## Formation energy, density, density of states near the Fermi level and volume per atom for a set of crystals of space group P-6m2 that contain copper

The table lists the formation energy, density, density of states near the Fermi level and volume per atom of 9 crystals of space group P-6m2 that contain copper, calculated with AM05 in VASP 6.6.1.

```
crystal    formation energy (eV/atom)  density (g/cm³)  DOS within 0.2 eV of the Fermi level (states/eV per atom)  volume per atom (Å³)
Cu3Au                           0.073             12.2                                                      0.316                 13.14
Ni3CuBi2                        0.261             11.7                                                      0.622                 15.59
Cu3Pd3Sn2                      −0.300             10.4                                                      0.407                 14.85
Cu3Ag3Sn2                       0.033              9.7                                                      0.262                 16.12
Ni3Cu3Sn2                      −0.138              9.6                                                      0.538                 13.01
Ni3CuSn2                       −0.134              9.6                                                      0.438                 13.72
In2Ni3Cu                       −0.030              9.5                                                      0.525                 13.69
Al2Ni3Cu                       −0.413              7.1                                                      0.466                 11.50
Sr2NiCuP2                      −0.829              5.0                                                      0.385                 19.81
```

The formation energy mostly rises with the density: a higher density tends to mean a higher formation energy. Cu3Pd3Sn2 and In2Ni3Cu run against this: Cu3Pd3Sn2 has the higher density (10.4 g/cm³ against 9.5 g/cm³), yet its formation energy is lower (−0.300 eV/atom against −0.030 eV/atom). Ni3CuBi2 has the highest formation energy, 0.261 eV/atom, and Sr2NiCuP2 the lowest, −0.829 eV/atom.